This table gives the band gap and volume per atom for 11 crystals of space group R3c that contain oxygen. The values come from calculations with LAK, done in VASP 6.6.1. Unlike the other columns, the mean atomic mass comes from the formula alone.

| crystal | band gap (eV) | volume per atom (Å³) | mean atomic mass (u) |
|---|---|---|---|
| KSn4P3O12 | 4.01 | 17.30 | 39.94 |
| NaTaO3 | 3.90 | 11.99 | 50.39 |
| AlInO3 | 3.21 | 10.37 | 37.96 |
| ScInO3 | 3.54 | 12.62 | 41.55 |
| AlBiO3 | 3.61 | 11.37 | 56.79 |
| ScBiO3 | 3.65 | 14.24 | 60.39 |
| ZnGeO3 | 2.53 | 9.71 | 37.20 |
| AlGaO3 | 4.89 | 9.21 | 28.94 |
| LiTaO3 | 4.61 | 10.74 | 47.18 |
| ZnSiO3 | 4.63 | 8.52 | 28.29 |
| LiNbO3 | 3.91 | 11.02 | 29.57 |

In most cases, a higher mean atomic mass goes with a larger volume per atom. AlBiO3 and KSn4P3O12 go against this tendency. The mean atomic mass of AlBiO3 is higher, 56.79 u against 39.94 u. Yet its volume per atom is smaller, 11.37 Å³ against 17.30 Å³. Likewise, AlInO3 has a higher mean atomic mass than LiNbO3 (37.96 u and 29.57 u). Its volume per atom does not follow. It is smaller, with 10.37 Å³ for AlInO3 and 11.02 Å³ for LiNbO3.